This table brings together the maximum shift of a host atom, defect formation energy and gap between filled and empty levels of 8 sulfur interstitials. The numbers come from calculations with PBEsol in Quantum ESPRESSO.

```
crystal    crystal structure                            defect  max. shift of a host atom (Å)  defect formation energy (eV)  gap between filled and empty levels (eV)
Al2S3                   R-3c  S interstitial, cell of 31 atoms                          0.785                           2.7                                     1.530
MgIn2S4               spinel  S interstitial, cell of 29 atoms                          0.887                           1.3                                     0.866
Sc2SO2              P6_3/mmc  S interstitial, cell of 31 atoms                          0.999                           3.9                                     0.786
Pb5SeS4                 R-3m  S interstitial, cell of 31 atoms                          1.011                           1.3                                     0.345
Zn4Te2SeS              P-42m  S interstitial, cell of 33 atoms                          1.054                           0.9                                     1.222
Cd2SeS                   R3m  S interstitial, cell of 29 atoms                          1.166                           1.3                                     0.645
InGaZnO4                 R3m  S interstitial, cell of 29 atoms                          1.298                           3.9                                     0.705
CaSO4                 P6_222  S interstitial, cell of 37 atoms                          4.318                           2.7                                     1.261
```

We see no clear connection between the gap between filled and empty levels and the maximum shift of a host atom across these crystals.

Each defect is neutral, and any atom added or removed is exchanged with its pure element.